Crystals of two elements: computed density, volume per atom and formation energy

The following density, volume per atom and formation energy of 11 crystals of two elements were calculated with VASP 6.6.1 at the PBEsol level.

| crystal | structure | density (g/cm³) | volume per atom (Å³) | formation energy (eV/atom) |
|---|---|---|---|---|
| Si3Sn | I-42d | 4.682 | 18.0 | 0.25 |
| CaSb2 | P2_1/m | 5.785 | 27.1 | -0.66 |
| CoGe2 | fluorite | 7.780 | 14.5 | -0.21 |
| In4Ag | I4_1/a | 7.812 | 24.1 | 0.00 |
| HfSe2 | fluorite | 8.259 | 22.5 | -0.96 |
| NbSn2 | Fddd | 8.311 | 22.0 | -0.22 |
| Co6Rh | Cmcm | 9.313 | 11.6 | 0.29 |
| CuRu2 | fluorite | 10.163 | 14.5 | 1.09 |
| Ta3Ga2 | P4/mbm | 13.986 | 16.2 | -0.32 |
| CuIr2 | fluorite | 16.735 | 14.8 | 0.83 |
| W3Mo | Ama2 | 17.084 | 15.7 | 0.09 |

A higher formation energy generally goes with a smaller volume per atom across these crystals. Si3Sn and CoGe2 go against this tendency: Si3Sn has the higher formation energy (0.25 eV/atom against -0.21 eV/atom), yet its volume per atom is larger (18.0 Å³ against 14.5 Å³).